# Crystals that contain gallium, calculated density and effective hole mass

Entries: 8 crystals that contain gallium. For each, density and effective hole mass as calculated with AM05 (SIESTA 5.4.2).

<table>
<tr><th>crystal</th><th>structure</th><th>density (g/cm³)</th><th>hole mass (mₑ)</th></tr>
<tr><td>ScGa3O6</td><td>R3</td><td>5.630</td><td>1.9</td></tr>
<tr><td>ScGaCu2O4</td><td>P-3m1</td><td>5.346</td><td>1.4</td></tr>
<tr><td>Al2Ga4P3N3</td><td>C222</td><td>4.248</td><td>0.5</td></tr>
<tr><td>AlGa2As3</td><td>Cm</td><td>4.645</td><td>0.1</td></tr>
<tr><td>Al5GaSb2As4</td><td>P1</td><td>4.116</td><td>0.2</td></tr>
<tr><td>Ga5AsP4</td><td>R3m</td><td>4.311</td><td>0.2</td></tr>
<tr><td>ScGaO3</td><td>R3c</td><td>5.033</td><td>1.9</td></tr>
<tr><td>Sc2AlGaN4</td><td>P-1</td><td>4.948</td><td>0.4</td></tr>
</table>

Crystals with a larger effective hole mass mostly have a higher density as well. Al2Ga4P3N3 vs AlGa2As3: the effective hole mass of Al2Ga4P3N3 is larger (0.5 mₑ vs 0.1 mₑ), its density lower (4.248 g/cm³ vs 4.645 g/cm³). Contrary to the trend.